The table below lists volume per atom, effective hole mass and effective electron mass for 10 crystals that contain sulfur, calculated with r2SCAN+rVV10 in the unnamed code.

| crystal | volume per atom (Å³) | hole mass (mₑ) | electron mass (mₑ) |
|---|---|---|---|
| MnCr2S4 (spinel) | 18.355 | 1.0 | 0.57 |
| GeS (Pnma) | 21.173 | 1.0 | 0.30 |
| Ge2SeS (P1) | 22.494 | 1.0 | 0.28 |
| ZrHf3S8 (P-3m1) | 22.496 | 0.8 | 0.71 |
| Rb4Ni3Pd3S8 (C2) | 22.904 | 2.5 | 1.03 |
| SnPS3 (Pc) | 23.351 | 0.7 | 0.72 |
| Ge2Sn2TeSe2S (Pm) | 25.979 | 0.5 | 0.25 |
| As4Te4SeS (P2/m) | 26.145 | 0.3 | 0.10 |
| HgPbS2 (P3m1) | 29.817 | 0.7 | 0.21 |
| Hg2Pb2SeS3 (R3m) | 30.640 | 0.6 | 0.21 |

In most pairs of crystals, the one with the larger effective hole mass also has the larger effective electron mass. Ge2SeS and SnPS3 go against this tendency. Ge2SeS has the larger effective hole mass (1.0 mₑ against 0.7 mₑ), yet its effective electron mass is smaller (0.28 mₑ against 0.72 mₑ). The mean effective electron mass is 0.21 mₑ for the 4 crystals that contain selenium and 0.59 mₑ for the rest. Of all entries, Rb4Ni3Pd3S8 shows the largest effective electron mass (1.03 mₑ) and As4Te4SeS the smallest (0.10 mₑ).